For 11 crystals of two elements, the density and volume per atom below were calculated with MACE-MPA-0 using MACE 0.3.16. The mean atomic mass is taken from the formula, not from any calculation.

\begin{tabular}{lrrrr}
\hline
crystal & structure & density (g/cm³) & mean atomic mass (u) & volume per atom (Å³) \\
\hline
Re7W3 & P3m1 & 19.9 & 185.5 & 15.474 \\
CuIr & WC type & 15.9 & 127.9 & 13.361 \\
BaSn3 & P6\_3/mmc & 6.3 & 123.4 & 32.374 \\
MnW & CsCl type & 14.9 & 119.4 & 13.294 \\
AgI & rock salt & 6.7 & 117.4 & 29.277 \\
InPd & WC type & 9.7 & 110.6 & 18.949 \\
MnPd & NiAs type & 8.7 & 80.7 & 15.391 \\
HfO2 & Pbcn & 9.4 & 70.2 & 12.437 \\
VGe3 & Pm-3n & 7.2 & 67.2 & 15.486 \\
In2S3 & Cc & 4.0 & 65.2 & 27.206 \\
BaLi5 & P6/mmm & 1.7 & 28.7 & 28.677 \\
\hline
\end{tabular}

Crystals with a higher density mostly have a smaller volume per atom. Re7W3 is an exception: its density is higher than that of HfO2 (19.9 g/cm³ against 9.4 g/cm³), yet its volume per atom is larger (15.474 Å³ against 12.437 Å³).

Density is mean atomic mass over volume per atom. For Re7W3 the mean atomic mass is 185.5 u, for HfO2 only 70.2 u, so Re7W3 is denser despite the larger volume per atom. Of these crystals, BaSn3 has the largest volume per atom, at 32.374 Å³, and HfO2 the smallest volume per atom, at 12.437 Å³.